Table of effective electron mass, volume per atom and density for crystals that contain titanium

I calculated the effective electron mass, volume per atom and density of 7 crystals that contain titanium with PBEsol in SIESTA, and the table below lists the results.

| crystal | structure | electron mass (mₑ) | volume per atom (Å³) | density (g/cm³) |
|---|---|---|---|---|
| MgTiN2 | I-42d | 0.818 | 12.55 | 3.31 |
| TiO2 | P2_1/c | 1.680 | 9.57 | 4.62 |
| TiCdAs2 | R3m | 1.274 | 25.12 | 5.13 |
| SrTiO3 | cubic perovskite | 0.525 | 11.84 | 5.15 |
| Ba2SrTi3O9 | Cmmm | 0.543 | 12.35 | 5.83 |
| BaSrTiSnO6 | F-43m | 0.456 | 13.05 | 6.20 |
| ZrHfTiPb3O9 | P3m1 | 0.328 | 13.60 | 8.82 |

I get the lowest density for MgTiN2 (3.31 g/cm³) and the highest density for ZrHfTiPb3O9 (8.82 g/cm³). The density and the effective electron mass tend to move in opposite directions in this table, although a few rows break the pattern. Compare TiO2 and MgTiN2. The density of TiO2 is higher (4.62 g/cm³ against 3.31 g/cm³), and still its effective electron mass is larger (1.680 mₑ against 0.818 mₑ). TiCdAs2 and SrTiO3 have nearly the same density (5.13 g/cm³ and 5.15 g/cm³), but clearly different effective electron masses (1.274 mₑ and 0.525 mₑ).